The table lists formation energy and volume per atom for 16 crystals that contain antimony, calculated with PBE in VASP 6.6.1.

```
crystal,structure,formation energy (eV/atom),volume per atom (Å³)
LiSbSe2,R-3m,-0.638,23.5
BaLaBi2Sb2,Cm,-0.606,36.0
Al6Sb2AsP3,Pm,-0.397,24.1
GaCoAgSb,Pmn2_1,0.059,17.5
B2SbAs,R3m,0.247,16.2
TaSbO5,Pm,-2.027,14.1
In2Au2SbAs2P,Pmm2,0.033,27.2
Ba2BiSbS6,C2/m,-0.926,27.6
AlIn2SbP2,Imm2,-0.218,27.5
Ba4NbSbS8,C2/m,-1.438,28.3
AlGaIn4Sb6,P3m1,-0.117,34.4
In4SbAs2P,R3m,-0.179,30.5
NdCo6Si5Sb,P-6m2,-0.368,13.4
Co5SbAs,Fd-3m,0.111,13.3
InBSb2,P3m1,0.443,26.5
InAu2Sb,P-6m2,-0.161,23.7
```

The formation energy ranges from -2.027 eV/atom for TaSbO5 to 0.443 eV/atom for InBSb2. Sorted by formation energy, the crystals show no clear pattern in volume per atom. The 3 crystals that contain barium have a mean formation energy of -0.990 eV/atom, the rest -0.247 eV/atom.